Formation energy, volume per atom and density of crystals that contain selenium

This table holds calculated formation energy, volume per atom and density for 10 crystals that contain selenium. The method was PET-OMat-S, and the program UPET. Mean atomic masses follow from the formulas alone and are not part of the computed results.

| crystal | formation energy (eV/atom) | volume per atom (Å³) | density (g/cm³) | mean atomic mass (u) |
|---|---|---|---|---|
| Se3S (Im-3m) | 0.3029 | 21.308 | 5.2 | 67 |
| Sn2SeS3 (Imm2) | -0.3703 | 25.149 | 4.5 | 69 |
| AlAgSe2 (Amm2) | -0.4928 | 25.900 | 4.7 | 73 |
| GaSe (zinc blende) | -0.2254 | 29.590 | 4.2 | 74 |
| Cd8Se3S5 (P3m1) | -0.6322 | 27.517 | 4.9 | 81 |
| Cs2Ni3Se4 (Fmmm) | -0.6591 | 28.098 | 5.0 | 84 |
| BaCd3Se4 (Pm-3m) | -0.6996 | 27.956 | 5.9 | 99 |
| CaLa4HgSe8 (I-4) | -1.7147 | 26.848 | 6.3 | 102 |
| Ga2Tl2Te3Se (Fmm2) | -0.4233 | 31.439 | 6.7 | 126 |
| Pb3SeS2 (P31m) | -0.4765 | 34.461 | 6.1 | 127 |

Of all entries, Ga2Tl2Te3Se has the highest density (6.7 g/cm³) and GaSe the lowest (4.2 g/cm³). The data show that a higher density is usually found alongside a higher mean atomic mass. One departure from this concerns GaSe and Se3S. Although the mean atomic mass of GaSe is higher, at 74 u against 67 u, its density is lower, at 4.2 g/cm³ against 5.2 g/cm³. GaSe is the less dense of the two even though its atoms are heavier. The reason is that they take up more room, with a volume per atom of 29.590 Å³ against 21.308 Å³ for Se3S. Since density is the mean atomic mass divided by the volume per atom, the larger volume outweighs the heavier atoms.